### Computed minimum direct gap, electron affinity and ionisation energy for films that contain fluorine

We ran LAK calculations in VASP for 12 films that contain fluorine. The table shows the resulting minimum direct gap, electron affinity and ionisation energy. The structures were relaxed beforehand with PBEsol.

| crystal | crystal structure | film | minimum direct gap (eV) | electron affinity (eV) | ionisation energy (eV) |
|---|---|---|---|---|---|
| Ge4F(0001) | – | 13 Å, H-capped, F at the surface | 0.7 | 6.652 | 7.39 |
| NaAsF6(001) | – | 8 Å, F at the surface | 6.3 | 4.215 | 10.50 |
| MgZnNF(11-20) | P-6m2 | 7.0 Å | 1.8 | 3.037 | 4.73 |
| Rb3Sr3Se2C3O7F3(11-20) | – | 8 Å, Se at the surface | 3.0 | 2.219 | 5.27 |
| PbF2(010) | Pnma | 3.9 Å | 5.0 | 2.115 | 7.13 |
| Rb3Sr3C3S2O7F3(11-20) | – | 8 Å, S at the surface | 3.5 | 2.084 | 5.57 |
| Li2ZrF6(10-10) | P-31m | 12.9 Å | 7.5 | 1.865 | 9.36 |
| Li4NF(001) | I4_1/a | 7.4 Å | 1.0 | 1.669 | 2.57 |
| RbSrCO3F(11-20) | – | 8 Å, O at the surface | 4.0 | 1.604 | 5.65 |
| SnF2(111) | fluorite | 6.7 Å | 4.4 | 1.584 | 5.65 |
| YOF(0001) | R-3m | 18.8 Å | 5.4 | 1.446 | 6.71 |
| CsHClF(010) | Ima2 | 6.9 Å | 5.8 | 1.407 | 7.19 |

The largest minimum direct gap is found for Li2ZrF6(10-10) (7.5 eV), the smallest minimum direct gap for Ge4F(0001) (0.7 eV). In most cases, the crystal with the larger minimum direct gap also has the higher ionisation energy. RbSrCO3F(11-20) and Ge4F(0001) break the trend. With 4.0 eV, the minimum direct gap of RbSrCO3F(11-20) is larger than the 0.7 eV of Ge4F(0001). The ionisation energy of RbSrCO3F(11-20) is lower, though: 5.65 eV against 7.39 eV.